Using CP2K 2026.2 with optB88-vdW, effective electron mass and band gap were computed for 6 crystals of two elements, and these values make up the table below. All geometries come from an earlier relaxation with r2SCAN+D3(BJ). Unlike the other columns, the mean atomic mass comes from the chemical formula, not from the calculations.

\begin{tabular}{lrrr}
\hline
crystal & mean atomic mass (u) & electron mass (mₑ) & band gap (eV) \\
\hline
InSe (P-6m2) & 97 & 0.1 & 0.32 \\
InSe (R3m) & 97 & 0.1 & 0.32 \\
HgBr (I4/mmm) & 140 & 0.3 & 1.79 \\
HfS2 (CdI2 type) & 81 & 0.6 & 1.12 \\
NbBr5 (I4/m) & 82 & 1.0 & 1.06 \\
NbCl5 (I4/m) & 45 & 1.3 & 1.69 \\
\hline
\end{tabular}

As a rule, though not without exceptions, a higher mean atomic mass goes with a smaller effective electron mass in this table. Compare HgBr with InSe (P-6m2). With 140 u against 97 u, HgBr has the higher mean atomic mass, and still its effective electron mass is larger: 0.3 mₑ against 0.1 mₑ.